**Crystals that contain bromine: calculated band gap and formation energy**

Here I report calculated band gap and formation energy for 13 crystals that contain bromine. All values come from PBE calculations carried out in VASP.

\begin{tabular}{lrrr}
\hline
crystal & structure & band gap (eV) & formation energy (eV/atom) \\
\hline
Cd2SbBr & R-3m & 0.0 & -0.262 \\
MoSBr & F-43m & 0.8 & -0.820 \\
KHgBr3 & R3c & 0.4 & -1.024 \\
Sc2Ni2Br3N3 & P-6m2 & 0.0 & -0.332 \\
ZnTl2Br4 & P2\_1 & 3.6 & -0.988 \\
CsSn2Br5 & I4/mcm & 2.4 & -1.156 \\
VBrN & Cmmm & 0.0 & -0.375 \\
Hg2PBr & R3m & 0.0 & -0.127 \\
CdBiS2Br & C2/m & 1.7 & -0.589 \\
Cs2TeBr6 & Fm-3m & 2.2 & -1.201 \\
LaYBr6 & P-6 & 3.1 & -2.018 \\
Nb4PBr & P4mm & 0.0 & -0.341 \\
MoBrO & F-43m & 0.0 & -0.836 \\
\hline
\end{tabular}

Crystals with a higher formation energy tend to have a smaller band gap. An exception: ZnTl2Br4 has a higher formation energy than Cs2TeBr6 (−0.988 eV/atom against −1.201 eV/atom), yet its band gap of 3.6 eV is larger than the 2.2 eV of Cs2TeBr6.